**Distance to the site's neighbours and substitution energy in gallium-doped crystals that contain copper**

Listed here are 12 gallium-doped crystals that contain copper with their distance to the site's neighbours and substitution energy, as calculated with PET-OMat-S in UPET 0.3.1.

| crystal | crystal structure | defect | mean distance to neighbours (Å) | substitution energy (eV) |
|---|---|---|---|---|
| Al3In2CuO8 | Cm | Ga-doped, cell of 28 atoms | 2.0588 | −0.591 |
| AlCuS2 | I-42d | Ga-doped, cell of 32 atoms | 2.3125 | 0.968 |
| Cu2ZnSnS4 | I-4 | Ga-doped, cell of 32 atoms | 2.3249 | −0.794 |
| LaCu2Si2 | I4/mmm | Ga-doped, cell of 25 atoms | 2.4999 | 0.351 |
| Cu | fcc | Ga-doped, cell of 27 atoms | 2.5777 | −0.422 |
| CuAgHgSiSe4 | I-4 | Ga-doped, cell of 32 atoms | 2.6561 | −0.158 |
| CuAgHgGeTe4 | I-4 | Ga-doped, cell of 32 atoms | 2.6702 | −0.664 |
| Cu2Sb | P4/nmm | Ga-doped, cell of 24 atoms | 2.6924 | 0.085 |
| Al4Cu3 | C2/m | Ga-doped, cell of 35 atoms | 2.7306 | 0.208 |
| Al3Cu | C2/m | Ga-doped, cell of 36 atoms | 2.8136 | 0.088 |
| Th8Cd3Cu | P422 | Ga-doped, cell of 24 atoms | 2.8206 | −0.901 |
| Al7Cu | P2/m | Ga-doped, cell of 32 atoms | 2.8592 | 0.097 |

In this table the substitution energy and the distance to the site's neighbours show no clear relation. Defect energies in this entry are for neutral defects whose atoms are exchanged with the pure elements.